# Crystals of space group Imma: density and formation energy

For 10 crystals of space group Imma we calculated the density and formation energy with PBE, running VASP, and the results are summarised below.

```
crystal	density (g/cm³)	formation energy (eV/atom)
ZnGeH6	2.3	0.315
CaMnSnO4	4.7	-1.960
Sc3GaN4	4.8	-1.395
AlInCdO4	6.0	-1.915
TiVMn	6.2	-0.241
Pb2TeS	7.6	-0.269
Pb2SeS	7.6	-0.551
ScPdRu	8.2	-0.460
ZrTaMn	10.4	-0.139
HfFeNi	11.6	-0.357
```

The formation energy and the density do not appear to be related here in any clear way. The highest formation energy belongs to ZnGeH6 (0.315 eV/atom), the lowest formation energy to CaMnSnO4 (-1.960 eV/atom).

With PBE, volumes are generally slightly larger than measured ones, so densities are slightly underestimated.